## Computed volume per atom and Young's modulus for crystals of space group P-43m

We used GPAW 26.7.0 with r2SCAN to calculate the volume per atom and Young's modulus of 8 crystals of space group P-43m. The table shows the values.

```
crystal   volume per atom (Å³)  Young's modulus (GPa)
Li3SbS4                 29.024                  14.95
Hg4TeSe3                31.228                  35.97
ZnCd3Te4                33.190                  43.93
ZnCd3Se4                27.122                  49.40
ZnCd3S4                 23.701                  56.44
GaIn3As4                26.949                  82.88
Al4SbAs3                24.468                 103.11
Al4As3P                 22.332                 116.66
```

Al4As3P has the highest Young's modulus, at 116.66 GPa, and Li3SbS4 the lowest, at 14.95 GPa. The volume per atom tends to fall as the Young's modulus rises. For ZnCd3Te4 and Li3SbS4 the order is not as expected. ZnCd3Te4 has a higher Young's modulus (43.93 GPa against 14.95 GPa) and a larger volume per atom (33.190 Å³ against 29.024 Å³). For the 3 crystals that contain arsenic, the mean Young's modulus is 100.88 GPa, against 40.14 GPa for the rest. Replacing one element by the next in its group lowers the Young's modulus each time: ZnCd3S4 56.44 GPa, ZnCd3Se4 49.40 GPa, ZnCd3Te4 43.93 GPa.